# Crystals that contain selenium: calculated band gaps

This table holds calculated values, not measured ones: the band gaps of 10 crystals that contain selenium, obtained with LDA in FLEUR. The crystal structures used here had already been relaxed with PBE. The column for mean atomic mass needs no calculation. It follows from the formula of each crystal.

```
crystal    structure  mean atomic mass (u)  band gap (eV)
KAuSeO6         P312                    46          1.421
Fe2SeS        P2_1/m                    56          0.000
MgZnSe2       P4/mmm                    62          0.000
MgZnSe2          R3m                    62          1.312
MgZnSe2         R-3m                    62          0.157
Ga2SeS        Pmn2_1                    63          1.093
MnCuSe2         R-3m                    69          0.000
CdSnSeS       P4/mmm                    86          0.000
Pb8TeSeS6       R-3m                   129          0.398
TlBiSeS         C2/m                   131          0.308
```

As far as this table goes, the mean atomic mass does not follow the band gap in any recognisable way.